# Computed density of states near the Fermi level, formation energy and density for a set of crystals of two elements

This table collects the density of states near the Fermi level, formation energy and density of 7 crystals of two elements. The values come from PBE calculations carried out in VASP 6.6.1. Mean atomic masses are taken from the formulas, not from the calculations.

| crystal | structure | DOS within 0.2 eV of the Fermi level (states/eV per atom) | formation energy (eV/atom) | density (g/cm³) | mean atomic mass (u) |
|---|---|---|---|---|---|
| Si7C3 | R3m | 0.21 | 0.21 | 2.863 | 23 |
| In4Cu | Ccce | 0.39 | 0.02 | 7.173 | 105 |
| Ag2O | CdI2 type | 0.66 | 0.01 | 8.741 | 77 |
| CoSn2 | I4/mcm | 0.53 | -0.05 | 8.824 | 99 |
| PdPb2 | I4/mcm | 0.52 | -0.20 | 11.823 | 174 |
| Ta3Ni | Cu3Au type | 1.18 | 0.08 | 15.046 | 150 |
| HfPt5 | F-43m | 0.56 | -0.52 | 18.909 | 192 |

Where the mean atomic mass is higher, the formation energy is mostly lower. An exception is Ta3Ni. With a higher mean atomic mass than Ag2O (150 u and 77 u), it has the higher formation energy (0.08 eV/atom and 0.01 eV/atom). Of all entries, Si7C3 has the highest formation energy, at 0.21 eV/atom. HfPt5 has the lowest, at -0.52 eV/atom.